# Transverse speed of sound, longitudinal speed of sound and density computed for crystals of space group Pmm2

For 16 crystals of space group Pmm2, the transverse speed of sound, longitudinal speed of sound and density were calculated at the PET-OMAD-S level using UPET 0.3.1. The results are collected in the following table.

| crystal | transverse speed of sound (km/s) | longitudinal speed of sound (km/s) | density (g/cm³) |
|---|---|---|---|
| B4SbAs2P | 4.428 | 7.22 | 5.13 |
| Ta5MoN6 | 3.713 | 6.40 | 14.28 |
| Ta2ReMoP4 | 3.164 | 5.77 | 10.89 |
| Al4SbAs2P | 3.092 | 5.56 | 3.61 |
| ZrNb3Si4 | 3.080 | 6.10 | 6.16 |
| TiTa2VSi4 | 2.723 | 5.58 | 8.13 |
| AgPtMo2 | 2.719 | 5.27 | 13.49 |
| Ga4SbAs2P | 2.623 | 4.60 | 5.18 |
| Si2SnC | 2.530 | 5.61 | 4.46 |
| TaNb3Bi2P2 | 2.481 | 4.76 | 10.25 |
| GaCu6Si | 2.464 | 4.93 | 8.46 |
| GaInBiAs | 1.674 | 3.27 | 6.53 |
| LaAuBiSb | 1.573 | 3.10 | 10.60 |
| CdHgTeSe | 1.363 | 3.00 | 6.87 |
| Cd2Hg2Te2SeS | 1.359 | 3.05 | 6.77 |
| Au6GeSn | 1.087 | 3.07 | 16.02 |

As a rule, though not without exception, a crystal with a higher transverse speed of sound also has a higher longitudinal speed of sound. The trend does not hold for every pair. Al4SbAs2P has the higher transverse speed of sound (3.092 km/s against 2.530 km/s), yet its longitudinal speed of sound is lower than that of Si2SnC (5.56 km/s against 5.61 km/s). Consider B4SbAs2P 4.428 km/s, Al4SbAs2P 3.092 km/s, Ga4SbAs2P 2.623 km/s. Only one element is exchanged, each time for the next one down the group, and the transverse speed of sound falls every time.